Below are calculated values of the band gap and ionisation energy for 7 single layers that contain tellurium. The method is PBEsol, and the program is ABINIT. Before these calculations, the structures were relaxed with PBE.

| crystal | band gap (eV) | ionisation energy (eV) |
|---|---|---|
| VTe2 | 0.2 | 5.154 |
| PtTeS | 0.5 | 4.926 |
| InTe | 1.3 | 5.450 |
| WMoTe4 | 1.1 | 4.823 |
| Bi2Te3 | 1.0 | 5.348 |
| Sb2Te3 | 0.7 | 4.952 |
| PtTe2 | 0.7 | 4.833 |

The ionisation energy of InTe is 5.450 eV, the highest in the table. The ionisation energy of WMoTe4 is 4.823 eV, the lowest. In this table, the ionisation energy and the band gap show no clear relation.